Table of formation energy, density and lattice parameter a for crystals of space group P6_322

The table lists formation energy, density and lattice parameter a for 8 crystals of space group P6_322, all calculated with PET-OMAD-S in UPET 0.3.1.

```
crystal	formation energy (eV/atom)	density (g/cm³)	a (Å)
Hf3CN2	-1.557	13.636	5.46
ZrMo2N3	-0.945	8.559	5.03
Nb3CN2	-1.113	8.337	5.19
Nb3C2N	-0.851	8.151	5.25
Al5W	-0.143	5.837	4.86
TaAl5	-0.176	5.518	4.94
Al5Mo	-0.228	4.223	4.87
NbAl5	-0.234	3.961	4.95
```

Of all entries, Hf3CN2 comes out with the largest lattice parameter a (5.46 Å) and Al5W with the smallest lattice parameter a (4.86 Å). As a rule, though with exceptions, the lattice parameter a is smaller in crystals whose formation energy is higher. Not every pair follows the tendency. The formation energy of Nb3C2N is higher than that of ZrMo2N3 (-0.851 eV/atom versus -0.945 eV/atom), while its lattice parameter a of 5.25 Å is larger than the 5.03 Å of ZrMo2N3. Among the 3 crystals that contain carbon, the mean lattice parameter a comes to 5.30 Å, while the others have a mean of 4.93 Å.